Calculations with SevenNet-0+D3(BJ) in SevenNet 0.13.0 gave the minimum optical phonon frequency and maximum zone-centre phonon frequency without LO shift shown below for 14 crystals that contain nitrogen. No calculation is needed for the mean atomic mass, which follows from the formula.

```
crystal            mean atomic mass (u)  min. optical phonon at Γ (cm⁻¹)  max. phonon at Γ, no LO shift (cm⁻¹)
Al2GaB3N6 (Cm)                    20.01                              155                               1020.17
ZrSiN2O (Cc)                      32.66                              110                                988.83
Ge4SN4O (Cm)                      39.46                               96                                835.20
Sc3AlIn2N6 (C2/m)                 39.63                              106                                667.34
SiSnN2O (Cc)                      38.16                              107                                942.74
Ge3N4 (I-43d)                     39.13                              132                                787.02
SiGe5N8 (F-43m)                   35.95                              140                                801.16
YGa3N4 (P3m1)                     44.26                               50                                664.11
HfTiN2Cl2 (Pmm2)                  54.21                               49                                605.43
ZnSnN2 (P2_1/c)                   53.03                               72                                637.33
CuSiH12N2O6 (P-1)                 10.35                              112                               3438.27
Zr3N4 (I-43d)                     47.10                               87                                727.70
ScAlN2 (R-3m)                     24.99                              200                                763.04
Y2ScInN4 (R3m)                    49.20                               90                                547.09
```

- As a rule, the maximum zone-centre phonon frequency without LO shift is lower for the crystals whose mean atomic mass is higher.
- Ge4SN4O departs from the tendency relative to ScAlN2: a higher mean atomic mass (39.46 u against 24.99 u) with a higher maximum zone-centre phonon frequency without LO shift (835.20 cm⁻¹ against 763.04 cm⁻¹).
- For the 4 crystals that contain oxygen, the mean maximum zone-centre phonon frequency without LO shift is 1551.26 cm⁻¹, compared with 722.04 cm⁻¹ for the others.

These calculations do not show whether all of these crystals can be made. Some exist only on paper.